Crystals that contain antimony and their density of states near the Fermi level and mean nearest-neighbour distance

Here are 11 crystals that contain antimony. The columns show density of states near the Fermi level and mean nearest-neighbour distance. These are calculated values. The method is r2SCAN, and the program is VASP. The mean atomic mass is known from the formula alone. The calculations do not produce it.

```
crystal        structure  DOS within 0.2 eV of the Fermi level (states/eV per atom)  mean atomic mass (u)  mean nearest-neighbour distance (Å)
BSbN2                R3m                                                      0.217                 40.15                               1.7300
Cu2HgSbS4          I-42m                                                      0.397                 72.21                               2.3666
Mg3Cu3Sb4          P-43m                                                      0.414                 75.06                               2.6729
TaBe2SbAs4          Pmm2                                                      0.381                 77.55                               2.3670
MgAgSb      half-Heusler                                                      0.124                 84.64                               2.8176
AlGa2Sb3            C2/m                                                      0.331                 88.62                               2.8501
InAlSb2               Cm                                                      0.397                 96.33                               2.8469
LiAuSb            P4/nmm                                                      0.473                108.56                               2.7913
ErNiSb      half-Heusler                                                      2.091                115.90                               2.7205
SnSb              P4/mmm                                                      0.520                120.23                               3.0580
BaSb2             P2_1/m                                                      0.098                126.95                               3.1292
```

Sort the crystals by mean atomic mass. The density of states near the Fermi level then shows no clear order. Among these crystals, ErNiSb has the highest density of states near the Fermi level. BaSb2 has the lowest one.